This screening covers 17 tungsten vacancies in crystals that contain silicon. For each crystal, the density of states near the Fermi level and defect formation energy were computed at the PBE level using VASP.

```
crystal     crystal structure                                                              defect  DOS within 0.4 eV of the Fermi level (states/eV per atom)  defect formation energy (eV)
TaW3Si8                  Pmmm                           W vacancy (site 1 of 2), cell of 23 atoms                                                      0.286                          3.86
W2SiGe                   Pmm2                 W vacancy (next to 4 Ge and 2 Si), cell of 31 atoms                                                      0.450                          1.35
W3Si5Ge                    Cm                         W vacancy (next to 10 Si), cell of 26 atoms                                                      0.168                          3.04
W2MoSi6                  Fmmm                                         W vacancy, cell of 26 atoms                                                      0.167                          3.29
WSi2                   I4/mmm  W vacancy, +1% biaxial strain in the (001) plane, cell of 26 atoms                                                      0.175                          3.25
Ni3W2Si              P6_3/mmc                                         W vacancy, cell of 35 atoms                                                      0.942                          2.80
WSiGe                      Pm                           W vacancy (site 4 of 4), cell of 23 atoms                                                      0.174                          1.84
WSiC2                  P6_3mc                                         W vacancy, cell of 31 atoms                                                      0.356                          2.25
W3MoSi8                  Pmmm                           W vacancy (site 2 of 2), cell of 23 atoms                                                      0.159                          3.17
WMoSi3Ge                 Amm2                                         W vacancy, cell of 35 atoms                                                      0.148                          2.80
TaWSi4                   C2/m                                         W vacancy, cell of 35 atoms                                                      0.292                          3.73
TaW3Si7Ge                  Cm                           W vacancy (site 1 of 3), cell of 35 atoms                                                      0.244                          3.37
NbW2Si6                  C2/m                                         W vacancy, cell of 26 atoms                                                      0.274                          3.49
W3Si4Ge2                 Fmm2                 W vacancy (next to 2 Ge and 8 Si), cell of 26 atoms                                                      0.197                          2.73
W2SiGeO8                 Pmmm                           W vacancy (site 2 of 2), cell of 35 atoms                                                      0.190                         -0.44
TiWSi2                   Imm2                                         W vacancy, cell of 31 atoms                                                      0.519                          1.73
W2MoSi4Ge2                 Cm                 W vacancy (next to 5 Ge and 5 Si), cell of 26 atoms                                                      0.189                          2.12
```

The defect formation energy of the W vacancy in TaW3Si8 is the highest in this set, at 3.86 eV. At the other end, the W vacancy in W2SiGeO8 has a defect formation energy of -0.44 eV. Density of states near the Fermi level and defect formation energy show no clear relation in this table. The W vacancy in W2SiGeO8 and the W vacancy in W2MoSi4Ge2 have nearly the same density of states near the Fermi level, at 0.190 states/eV per atom and 0.189 states/eV per atom. Their defect formation energies differ clearly, at -0.44 eV and 2.12 eV. 3 crystals in the table contain tantalum. Their mean defect formation energy is 3.65 eV. The remaining crystals average 2.39 eV.

The defect energies refer to neutral defects. Atoms are taken from or given to the pure elements.